Using GPAW at the PBEsol level, we calculated the minimum direct gaps of 11 crystals that contain oxygen. The table summarizes the results. These calculations start from structures relaxed with PBE. The mean atomic mass is not a calculated result but follows from the chemical formula.

```
crystal           mean atomic mass (u)  minimum direct gap (eV)
LuYO3 (P-3m1)                       62                    3.943
ZrHf2O6 (Immm)                      60                    3.421
InI3O9 (P6_3)                       49                    2.821
Zr3HfO8 (P-4m2)                     48                    4.055
SrZrO3 (Imma)                       45                    3.602
SiPbB2O6 (R-3)                      35                    4.514
SrCaTi2O6 (P4mm)                    32                    2.443
NaLiNb2O6 (R3)                      31                    3.215
SiGeO4 (I-4)                        27                    4.650
LaB3O6 (C2)                         27                    4.900
MgO (Pm-3n)                         20                    2.828
```

The largest minimum direct gap belongs to LaB3O6 (4.900 eV), the smallest to SrCaTi2O6 (2.443 eV). Knowing the mean atomic mass of a crystal in this table says little about its minimum direct gap.